The values of outward shift of the neighbours, maximum shift of a host atom and defect formation energy shown here for 15 point defects in crystals that contain molybdenum were obtained from calculations with PET-OMat-S+D3(BJ), run in UPET 0.3.1.

| crystal | crystal structure | defect | mean outward shift of neighbours (Å) | max. shift of a host atom (Å) | defect formation energy (eV) |
|---|---|---|---|---|---|
| MoSe2 | P6_3/mmc | Mo vacancy, cell of 23 atoms | -0.050 | 0.1 | 4.90 |
| Mo2TeS3 | P3m1 | Mo vacancy (next to 3 S and 3 Te), cell of 23 atoms | -0.049 | 0.2 | 3.80 |
| MoSeS | Cm | Mo vacancy (site 2 of 3), cell of 26 atoms | -0.020 | 0.1 | 6.00 |
| Mo2SeS3 | P3m1 | S-on-Se antisite, cell of 24 atoms | -0.018 | 0.0 | -0.55 |
| Mo2TeSe3 | P3m1 | Te vacancy, cell of 23 atoms | -0.011 | 0.0 | 2.54 |
| WMoSe4 | P-6m2 | Mo-on-W antisite, +0.75% biaxial strain in the (0001) plane, cell of 24 atoms | -0.001 | 0.0 | -0.37 |
| WMo3S8 | Pmm2 | W-on-Mo antisite (site 3 of 3), cell of 24 atoms | 0.002 | 0.0 | 0.18 |
| WMo3Se8 | P-6m2 | W-on-Mo antisite (site 1 of 2), cell of 48 atoms | 0.003 | 0.0 | 0.39 |
| Mo2TeSeS2 | P3m1 | Mo vacancy (next to 6 S), cell of 23 atoms | 0.010 | 0.1 | 6.19 |
| WMoTeSe3 | P3m1 | Se vacancy (site 3 of 6), cell of 35 atoms | 0.017 | 0.1 | 3.41 |
| W2Mo2SeS7 | P3m1 | S vacancy (site 2 of 7), cell of 35 atoms | 0.020 | 0.1 | 3.40 |
| Mo2Se3S | P3m1 | Se-on-S antisite, cell of 24 atoms | 0.028 | 0.0 | 0.45 |
| WMo3Se2S6 | P-6m2 | S-on-Mo antisite (site 2 of 2), cell of 36 atoms | 0.060 | 0.1 | 5.43 |
| Mo4Te3S5 | P3m1 | S vacancy (site 4 of 5), cell of 35 atoms | 0.065 | 0.2 | 3.51 |
| Mo4Te2Se3S3 | P3m1 | Te-on-Se antisite (site 1 of 3), cell of 36 atoms | 0.072 | 0.1 | 0.66 |

There is a general tendency for a higher defect formation energy to go with a larger maximum shift of a host atom. A departure from this pattern is seen for the Mo vacancy in Mo2TeSeS2 and the S vacancy in Mo4Te3S5. Their defect formation energies are 6.19 eV and 3.51 eV, so the Mo vacancy in Mo2TeSeS2 has the higher defect formation energy, but the maximum shifts of a host atom are 0.1 Å and 0.2 Å, so the maximum shift of a host atom of the Mo vacancy in Mo2TeSeS2 is smaller. Likewise, the Mo vacancy in MoSeS has the higher defect formation energy when set against the Mo vacancy in Mo2TeS3, at 6.00 eV versus 3.80 eV, while its maximum shift of a host atom, at 0.1 Å, is smaller than the 0.2 Å of the Mo vacancy in Mo2TeS3.

The defects are neutral, and their energies are for atoms exchanged with the pure elements.